Listed below are the minimum direct gaps of 6 crystals of space group R-3m, as calculated with mBJ in VASP 6.6.1. The calculations were carried out on structures that had already been relaxed with PBEsol. No calculation is required for the mean atomic mass, which is determined by the formula.

| crystal | minimum direct gap (eV) | mean atomic mass (u) |
|---|---|---|
| Na6BiP | 1.2 | 47 |
| B | 2.0 | 11 |
| NaInSe2 | 2.3 | 74 |
| NaInS2 | 3.4 | 50 |
| NaInO2 | 4.3 | 42 |
| Sc3Zn2AlO8 | 5.2 | 30 |

The minimum direct gap is largest for Sc3Zn2AlO8 (5.2 eV) and smallest for Na6BiP (1.2 eV). Within this set, the minimum direct gap cannot be inferred from the mean atomic mass, as no clear trend connects the two. A steady decline in the minimum direct gap is observed when a single element is replaced by its heavier group homologues (NaInO2 4.3 eV, NaInS2 3.4 eV, NaInSe2 2.3 eV).